**Densities of states near the Fermi level of crystals that contain niobium**

Using r2SCAN in VASP, we calculated the densities of states near the Fermi level of 6 crystals that contain niobium, and the results are listed below. The geometries come from an earlier relaxation with PBE. Unlike the other columns, the mean atomic mass comes straight from the formula rather than from the calculations.

| crystal | structure | mean atomic mass (u) | DOS within 0.2 eV of the Fermi level (states/eV per atom) |
|---|---|---|---|
| TaNb2W2 | I4/mmm | 147 | 0.84 |
| TaNbP2 | P-6m2 | 84 | 0.59 |
| Ti2TaNbN4 | P2/m | 53 | 0.43 |
| NbSi2O6 | C222 | 27 | 0.30 |
| Sr2NbSnO6 | P4/mmm | 48 | 0.29 |
| NbVO4 | P-4m2 | 35 | 0.07 |

On the whole, mean atomic mass and density of states near the Fermi level go together here: where the mean atomic mass is higher, the density of states near the Fermi level is usually higher too. Exceptions exist. Take Sr2NbSnO6: its mean atomic mass, 48 u, is higher than that of NbSi2O6, 27 u. Yet its density of states near the Fermi level, 0.29 states/eV per atom, is lower than that of NbSi2O6, 0.30 states/eV per atom. On average, the density of states near the Fermi level is 0.62 states/eV per atom for the 3 crystals that contain tantalum, and 0.22 states/eV per atom for the others.